For 13 crystals of four elements, the table gives the Young's modulus, longitudinal speed of sound and bulk modulus as calculated with PET-MAD-S 1.6 in UPET 0.3.1. Mean atomic masses are obtained from the formulas, independently of any calculation.

| crystal | structure | Young's modulus (GPa) | longitudinal speed of sound (km/s) | bulk modulus (GPa) | mean atomic mass (u) |
|---|---|---|---|---|---|
| TaWMoSi6 | Fmm2 | 369.55 | 6.784 | 179.19 | 69.92 |
| ZrTi2NbN4 | Cmmm | 328.02 | 7.931 | 242.47 | 41.99 |
| Ti3Ta3Al2C4 | P-3m1 | 296.95 | 6.218 | 160.46 | 65.70 |
| TaWCN | R3m | 248.97 | 5.228 | 286.44 | 97.70 |
| Al5AgWMo | P4/mmm | 227.99 | 6.134 | 143.39 | 65.32 |
| CaTiMoO6 | P312 | 130.21 | 6.561 | 110.49 | 31.10 |
| AlGaInP3 | Cm | 104.05 | 5.833 | 73.74 | 50.74 |
| In3SbAsP | Imm2 | 65.51 | 4.040 | 53.95 | 95.35 |
| SnPb3Te2Se2 | R3m | 52.72 | 3.012 | 40.85 | 144.18 |
| Li4Ag2BiSb | P4/mmm | 44.53 | 3.062 | 38.06 | 71.78 |
| CdPb3Te2Se2 | R3m | 44.08 | 2.907 | 43.89 | 143.39 |
| Cs2LiGaH6 | P-3m1 | 29.10 | 3.084 | 18.00 | 34.85 |
| Cs2PdPt2S4 | C2/m | 28.71 | 2.618 | 26.59 | 98.96 |

The bulk modulus ranges from 18.00 GPa for Cs2LiGaH6 to 286.44 GPa for TaWCN. A higher Young's modulus generally goes with a higher bulk modulus.

Compare TaWMoSi6 with TaWCN: the Young's modulus is 369.55 GPa and 248.97 GPa, so TaWMoSi6 has the higher Young's modulus. The bulk modulus of TaWMoSi6 (179.19 GPa) is nevertheless lower than that of TaWCN (286.44 GPa). Of the crystals in the table, 3 contain tantalum. Their mean bulk modulus is 208.70 GPa, against 79.14 GPa for the remaining ones.